The following table gives formation energy and Poisson's ratio for 8 crystals of space group F-43m. The values were obtained from PBEsol calculations performed with GPAW.

\begin{tabular}{lrr}
\hline
crystal & formation energy (eV/atom) & Poisson's ratio \\
\hline
TiSiO4 & -2.873 & 0.40 \\
TiAlCuPt & -0.712 & 0.38 \\
MgAl4PbO8 & -2.581 & 0.38 \\
SiCO4 & -1.692 & 0.34 \\
TiIrWMo & -0.314 & 0.31 \\
LiBeCuIr & -0.141 & 0.30 \\
Na2GaIn & -0.098 & 0.29 \\
HfInFeCo & -0.233 & 0.27 \\
\hline
\end{tabular}

Among the crystals listed, TiSiO4 has the highest Poisson's ratio (0.40) and HfInFeCo the lowest (0.27). A higher formation energy is, for the most part, accompanied by a lower Poisson's ratio. TiAlCuPt and SiCO4 run against this tendency. The formation energy of TiAlCuPt is higher (−0.712 eV/atom against −1.692 eV/atom), yet its Poisson's ratio is higher (0.38 against 0.34). Separating the table into the 3 crystals that contain oxygen and the rest gives mean values of Poisson's ratio of 0.37 and 0.31, respectively.